Electron affinity and ionisation energy of films that contain magnesium

None of the values below were measured. The electron affinity and ionisation energy of these 13 films that contain magnesium were calculated with PBE in Quantum ESPRESSO. These values rest on structures that had already been relaxed with a different method, PBEsol.

| crystal | crystal structure | film | electron affinity (eV) | ionisation energy (eV) |
|---|---|---|---|---|
| MgF2(110) | rutile | 16.4 Å | 2.847 | 8.831 |
| Mg2SnO4(010) | Pbam | 14.7 Å | 3.627 | 6.705 |
| Mg2TeS(11-20) | – | 9 Å, S at the surface | 3.285 | 6.042 |
| MgZnCd2S4(11-20) | P3m1 | 10.0 Å | 3.853 | 6.000 |
| MgTe(11-20) | – | 9 Å, Te at the surface | 3.159 | 5.906 |
| MgZnTe2(11-20) | R3m | 8.8 Å | 3.336 | 5.496 |
| MgCd3O4(010) | Amm2 | 8.7 Å | 5.322 | 5.346 |
| MgO(11-20) | P6_3/mmc | 7.0 Å | 2.248 | 5.307 |
| Mg3Zn5Sn2O10(11-20) | – | 8 Å, Sn at the surface | 3.367 | 5.265 |
| Mg2SeS(11-20) | R-3m | 9.4 Å | 3.746 | 4.863 |
| MgZnO2(11-20) | R-3m | 9.0 Å | 3.630 | 4.808 |
| Na2Mg2SbAs(110) | Pmma | 9.0 Å | 3.115 | 4.026 |
| LiMgN(001) | Pnma | 12.5 Å | 2.370 | 2.831 |

Knowing the ionisation energy of a crystal here says little about its electron affinity. In ionisation energy, MgCd3O4(010) and MgO(11-20) hardly differ (5.346 eV and 5.307 eV), yet the electron affinity of MgCd3O4(010) is 5.322 eV while that of MgO(11-20) is 2.248 eV.